Table contents: maximum gap near the Fermi level and substitution energy of 7 point defects in crystals that contain oxygen, from PBEsol calculations performed with Quantum ESPRESSO 7.5.

```
crystal	crystal structure	defect	max. gap near the Fermi level (eV)	substitution energy (eV)
Li3PO4	Pmn2_1	S-doped, cell of 32 atoms	4.8	3.83
TiO2	P3_121	Cl-doped, cell of 27 atoms	3.4	3.00
LiMgVO4	Cmcm	Zn-doped, cell of 28 atoms	3.0	2.91
Mg4ZnO5	Immm	Cd-doped, cell of 50 atoms	3.0	1.35
MgZn2O3	Cm	Li-doped, cell of 36 atoms	1.8	0.78
AlAgO2	P6_3/mmc	Si-doped, cell of 32 atoms	1.1	1.74
GeSn3O8	Pmmm	Bi-doped, cell of 24 atoms	1.1	2.87
```

The substitution energy of S-doped Li3PO4, 3.83 eV, is the maximum of the set. The minimum, 0.78 eV, belongs to Li-doped MgZn2O3. The data show a general trend of maximum gap near the Fermi level rising with substitution energy. For Bi-doped GeSn3O8 and Cd-doped Mg4ZnO5 the trend does not hold: Bi-doped GeSn3O8 has the higher substitution energy (2.87 eV, 1.35 eV for Cd-doped Mg4ZnO5), and its maximum gap near the Fermi level of 1.1 eV is smaller than the 3.0 eV of Cd-doped Mg4ZnO5. The defects considered carry no charge, and the elemental phases serve as the source and sink of exchanged atoms.